### Table of density, formation energy and volume per atom for crystals of three elements

Below are 16 crystals of three elements with their density, formation energy and volume per atom. All values were calculated with MACE-MPA-0+D3(BJ) using MACE 0.3.16.

| crystal | density (g/cm³) | formation energy (eV/atom) | volume per atom (Å³) |
|---|---|---|---|
| Al2BN3 (Cmc2_1) | 3.4 | -1.31 | 8.6 |
| ZrTiO4 (R-3m) | 5.5 | -3.24 | 10.2 |
| TiSnO4 (I4_1md) | 5.6 | -2.54 | 11.4 |
| ZnSnO3 (R3m) | 6.4 | -1.61 | 12.1 |
| ScNbO4 (Cmmm) | 4.6 | -3.17 | 12.1 |
| Ca2PtO4 (Pbam) | 6.4 | -2.24 | 12.5 |
| LaYO3 (P-3m1) | 6.2 | -3.69 | 14.9 |
| CdSn3O4 (P4mm) | 6.2 | -1.32 | 17.7 |
| CdSn5O6 (Cm) | 6.2 | -1.41 | 18.0 |
| Sr3SO2 (P-3m1) | 4.5 | -2.67 | 20.1 |
| CsClO3 (R3m) | 3.5 | -1.04 | 20.4 |
| ZrHf4S10 (C2/m) | 5.8 | -1.69 | 21.7 |
| ZnCdSe2 (R3m) | 5.4 | -0.61 | 25.7 |
| ZnCdSe2 (P6_3mc) | 5.4 | -0.61 | 25.7 |
| Mg4I5Br3 (Cm) | 4.2 | -1.54 | 31.8 |
| BiSb3Te6 (Cm) | 6.9 | -0.17 | 32.2 |

The highest density in the table belongs to BiSb3Te6 (6.9 g/cm³), the lowest to Al2BN3 (3.4 g/cm³). Here formation energy and density vary without a clear connection. For the 4 crystals that contain tin, the mean density is 6.1 g/cm³, against 5.2 g/cm³ for the others.